**Calculated mean nearest-neighbour distance, energy above the bulk and layer spacing for sheets that contain zinc**

Calculations with PET-OMAD-S+D3(BJ) in UPET 0.3.1 supplied the mean nearest-neighbour distance, energy above the bulk and layer spacing shown for the 8 sheets that contain zinc in this table.

| crystal | form | mean nearest-neighbour distance (Å) | energy above the bulk (J/m²) | layer spacing (Å) |
|---|---|---|---|---|
| ZnCl2 | 5 layers | 2.2598 | 0.273 | 5.21 |
| MgZnCl4 | 2 layers | 2.4468 | 0.300 | 5.70 |
| Zn2NCl | 4 layers | 2.0257 | 0.504 | 6.33 |
| Zn2PBr | 4 layers | 2.3333 | 0.454 | 6.54 |
| Zn2AsBr | 3 layers | 2.4115 | 0.446 | 6.56 |
| ZnGa2S4 | 2 layers | 2.2596 | 0.422 | 11.83 |
| ZnBi2Se4 | 2 layers | 2.7382 | 0.693 | 12.27 |
| Zn2In2S5 | 2 layers | 2.3603 | 0.963 | 15.02 |

There is a broad tendency for the layer spacing to follow the energy above the bulk, so that a higher energy above the bulk mostly comes with a larger layer spacing. Not every pair follows it, however. For Zn2NCl the energy above the bulk is 0.504 J/m² and for ZnGa2S4 it is 0.422 J/m², so Zn2NCl has the higher energy above the bulk, but its layer spacing of 6.33 Å is smaller than the 11.83 Å found for ZnGa2S4. The 3 crystals that contain chlorine have a mean layer spacing of 5.75 Å, while the remaining ones average 10.44 Å.